The maximum gap near the Fermi level and substitution energy of 9 tin-doped crystals that contain oxygen were calculated with r2SCAN in GPAW and are tabulated below.

| crystal | crystal structure | defect | max. gap near the Fermi level (eV) | substitution energy (eV) |
|---|---|---|---|---|
| AgSbO3 | Fd-3m | Sn-doped, cell of 40 atoms | 0.989 | 1.054 |
| LuAl2BiO6 | R3 | Sn-doped, cell of 40 atoms | 1.377 | 0.337 |
| LuVO4 | I4_1/a | Sn-doped, cell of 24 atoms | 2.361 | 7.282 |
| Na3BiO4 | P2/c | Sn-doped, cell of 32 atoms | 1.839 | −0.854 |
| CdSb2O6 | P-31m | Sn-doped, cell of 27 atoms | 2.277 | 1.845 |
| NbPO5 | P4/nmm | Sn-doped, cell of 28 atoms | 3.485 | 6.848 |
| Na3SbO4 | P-43n | Sn-doped, cell of 32 atoms | 2.851 | 2.575 |
| MgZn2CdO4 | Amm2 | Sn-doped, cell of 32 atoms | 1.474 | −0.019 |
| MgZnO2 | P3m1 | Sn-doped, cell of 36 atoms | 1.494 | 2.263 |

Of the crystals listed, Sn-doped LuVO4 has the highest substitution energy (7.282 eV) and Sn-doped Na3BiO4 the lowest substitution energy (−0.854 eV). Substitution energy and maximum gap near the Fermi level tend to rise together, a higher substitution energy mostly going with a larger maximum gap near the Fermi level. Although the substitution energy of Sn-doped AgSbO3 is higher than that of Sn-doped Na3BiO4 (1.054 eV against −0.854 eV), its maximum gap near the Fermi level is smaller (0.989 eV against 1.839 eV). Defect energies are for neutral defects, with atoms exchanged with the pure elements.